**Maximum atomic spin moment, band gap on the k-point mesh and formation energy in a set of crystals of space group C2/c that contain oxygen**

The table below gives the maximum atomic spin moment, band gap on the k-point mesh and formation energy of 15 crystals of space group C2/c that contain oxygen, calculated with PBE+U in VASP 6.6.1. A gap below 0.1 eV counts as zero. Mean atomic masses are included for reference. They are fixed by the composition and do not come from the calculations.

```
crystal      max. spin moment of an atom (μB)  gap on the k-point mesh (eV)  mean atomic mass (u)  formation energy (eV/atom)
Ca3MnSi2O8                                4.6                           3.5                  25.7                      -3.229
RbGdMo2O8                                 6.8                           3.5                  46.9                      -2.567
Ta2Mn3O8                                  4.6                           3.4                  50.4                      -2.765
Mg2Nb2NiO8                                1.8                           3.3                  32.4                      -2.806
LiCrSi2O6                                 2.9                           3.2                  21.1                      -2.928
Ca3CoGe2O8                                2.7                           2.8                  32.3                      -2.600
Ba2CoO3                                   2.6                           2.3                  63.6                      -2.424
Li2Nb2Mn2O9                               3.9                           1.2                  30.2                      -2.544
MnZnCrO4                                  3.9                           1.2                  33.8                      -2.117
CoSO4F                                    3.1                           0.9                  24.9                      -1.758
MgMnGeO5                                  3.1                           0.9                  29.0                      -2.190
MnInCoO4                                  3.9                           0.7                  41.8                      -1.780
Na2Mn3O4                                  4.5                           0.6                  30.5                      -1.809
Sr3Cr2IrO9                                2.8                           0.4                  46.9                      -2.461
Ca3CoIrO6                                 2.6                           0.0                  42.5                      -2.379
```

Taken as a whole, the table suggests that a lower formation energy usually accompanies a larger band gap on the k-point mesh. CoSO4F and Ca3CoIrO6 illustrate an exception: the band gap on the k-point mesh of CoSO4F (0.9 eV) is larger than that of Ca3CoIrO6 (0.0 eV), but the formation energy of CoSO4F (-1.758 eV/atom) is higher than that of Ca3CoIrO6 (-2.379 eV/atom). The comparison of MnZnCrO4 with Sr3Cr2IrO9 gives a further counter-example. The band gap on the k-point mesh of MnZnCrO4 is larger (1.2 eV versus 0.4 eV), yet its formation energy is higher, at -2.117 eV/atom as opposed to -2.461 eV/atom.